All values in the table were calculated with LDA using VASP. They cover the density of states near the Fermi level and work function of 12 single layers. The structures used here come from an earlier relaxation with PBEsol.

```
crystal     DOS within 0.2 eV of the Fermi level (states/eV per atom)  work function (eV)
NiO                                                               1.0                 5.4
ReTeSe                                                            0.8                 3.9
CuO                                                               0.7                 5.7
TiTeSe                                                            0.5                 5.4
ReMoS4                                                            0.5                 4.7
FeCuO4                                                            0.4                 8.2
ReMoSe4                                                           0.4                 4.5
ReMoTe4                                                           0.4                 4.6
HfGe3Se6S2                                                        0.3                 6.0
WAsBr                                                             0.2                 4.7
SnTeSe                                                            0.2                 5.3
AuC12                                                             0.1                 4.9
```

Of all entries, the work function is largest for FeCuO4, at 8.2 eV, and smallest for ReTeSe, at 3.9 eV. There is no clear relation between density of states near the Fermi level and work function in this table. The 3 crystals that contain oxygen have a mean work function of 6.4 eV. For the others, the mean is 4.9 eV.